## Volume per atom and density of crystals of space group Pm-3m

We calculated the volume per atom and density of 9 crystals of space group Pm-3m with revPBE in VASP 6.6.1. The results are collected in the table below. The mean atomic mass follows from the chemical formula alone, so it is not a calculated result.

| crystal | mean atomic mass (u) | volume per atom (Å³) | density (g/cm³) |
|---|---|---|---|
| Si | 28.1 | 16.36 | 2.9 |
| Rh | 102.9 | 16.58 | 10.3 |
| Mo | 96.0 | 17.89 | 8.9 |
| W | 183.8 | 18.58 | 16.4 |
| Ti | 47.9 | 18.97 | 4.2 |
| Ag | 107.9 | 21.64 | 8.3 |
| Sc | 45.0 | 27.22 | 2.7 |
| Bi | 209.0 | 35.96 | 9.7 |
| K | 39.1 | 85.67 | 0.8 |

When the crystals are compared by density, those with a higher density mostly also have a higher mean atomic mass. Si and Sc do not follow this tendency. Si has the higher density (2.9 g/cm³ against 2.7 g/cm³), but its mean atomic mass is lower (28.1 u against 45.0 u).

Why is Sc less dense than Si? Its atoms take up more room, with a volume per atom of 27.22 Å³ compared with 16.36 Å³. Since density is the mean atomic mass divided by the volume per atom, this outweighs the heavier atoms of Sc. Of all crystals in the table, W has the highest density and K the lowest.

With revPBE, calculated volumes tend to be slightly too large. As a result, the densities come out slightly too low.